For 12 point defects in crystals that contain indium we computed the distance to the site's neighbours and change in volume per atom at the LDA level in VASP. The results are given in the following table.

```
crystal	crystal structure	defect	mean distance to neighbours (Å)	change in volume (%)
AlInO3	R3c	Si-doped, cell of 40 atoms	1.8209	-0.42
GaInAs2	P-4m2	Ge-doped, cell of 32 atoms	2.4824	-0.15
GaInSb2	P3m1	25% Si	2.6590	0.38
InCuO2	P6_3/mmc	12.5% Sn, −3.6% biaxial strain in the (0001) plane	2.0957	0.57
In2SbAs	P-4m2	6.25% Sn	2.6686	0.81
Sc5InN6	P-3m1	Sn-doped, cell of 48 atoms	2.2139	-0.26
In6As5P	C222	Sn-doped, cell of 24 atoms	2.7309	1.72
In2AsP	P3m1	S-doped, cell of 36 atoms	2.6083	0.17
GaInSbAs	P3m1	11.1% Se	2.6556	-0.57
GaInBi2	R3m	12.5% Se	2.7051	-1.50
InAs	zinc blende	Cd-doped, cell of 32 atoms	2.5890	-0.38
InN	wurtzite	25% Si	2.5630	13.84
```

The change in volume per atom and the distance to the site's neighbours appear unrelated in this table, at least in any clear way. Of all the crystals listed, InN with 25% Si has the largest change in volume per atom at 13.84 %, while GaInBi2 with 12.5% Se has the smallest at −1.50 %.